Calculated surface energy and work function of films with (111) faces

The table lists the surface energy and work function of 6 films with (111) faces. All values were calculated with r2SCAN in VASP.

| crystal | crystal structure | film | surface energy (J/m²) | work function (eV) |
|---|---|---|---|---|
| LuGa3(111) | Cu3Au type | 4.8 Å | 1.05 | 3.523 |
| YSn3(111) | Cu3Au type | 5.4 Å | 0.55 | 3.826 |
| YGa3(111) | Cu3Au type | 7.3 Å | 1.00 | 3.979 |
| Ru2P(111) | antifluorite | 9.5 Å | 1.91 | 4.784 |
| Rh(111) | fcc | 4.4 Å | 2.24 | 5.189 |
| TiPt3(111) | Cu3Au type | 6.8 Å | 1.97 | 5.234 |

The largest work function in the table belongs to TiPt3(111) (5.234 eV). The smallest work function belongs to LuGa3(111) (3.523 eV). Crystals with a larger work function tend to have a higher surface energy. An exception is YSn3(111). Its work function of 3.826 eV is larger than the 3.523 eV of LuGa3(111). Its surface energy of 0.55 J/m² is lower than the 1.05 J/m² of LuGa3(111).